The table below lists the band gaps of 16 crystals that contain oxygen, as calculated with LDA in ABINIT. Relaxation of the crystal structures had been carried out beforehand with r2SCAN. Unlike the other columns, the mean atomic mass is obtained from the formula alone and not from the calculations.

| crystal | structure | band gap (eV) | mean atomic mass (u) |
|---|---|---|---|
| SrTaO3 | cubic perovskite | 0.000 | 63.31 |
| ScInBi2O6 | R3 | 2.907 | 67.37 |
| BaSrHf2O6 | Cmcm | 3.730 | 67.79 |
| TiO2 | P6_222 | 3.362 | 26.62 |
| ZrGe3O8 | P-4m2 | 1.457 | 36.43 |
| LiBO2 | P2_1/c | 5.583 | 12.44 |
| MgO | rock salt | 4.810 | 20.15 |
| SnSiO4 | P321 | 2.243 | 35.13 |
| AlPb2BiO6 | Fm-3m | 0.000 | 74.64 |
| Zr2N2O | I4/mmm | 1.524 | 45.29 |
| PbO | rock salt | 0.000 | 111.60 |
| SiO2 | P3_221 | 5.744 | 20.03 |
| CaTi2PbO6 | P4mm | 1.994 | 43.90 |
| BaWO3 | cubic perovskite | 0.000 | 73.83 |
| Ti2GeO6 | C2 | 3.751 | 29.37 |
| CdSbO3 | R3 | 1.249 | 56.43 |

The 3 crystals that contain lead have a mean band gap of 0.665 eV, against 2.797 eV for the remaining entries. In general, a higher mean atomic mass goes together with a smaller band gap in this set, although the relation is not strict.

An exception is BaSrHf2O6 compared with ZrGe3O8: its mean atomic mass is higher, 67.79 u against 36.43 u, yet its band gap, 3.730 eV, is larger than the 1.457 eV of ZrGe3O8. The same departure is seen for ScInBi2O6 relative to Zr2N2O: with 67.37 u against 45.29 u, ScInBi2O6 has the higher mean atomic mass, and yet its band gap (2.907 eV) is larger than that of Zr2N2O (1.524 eV).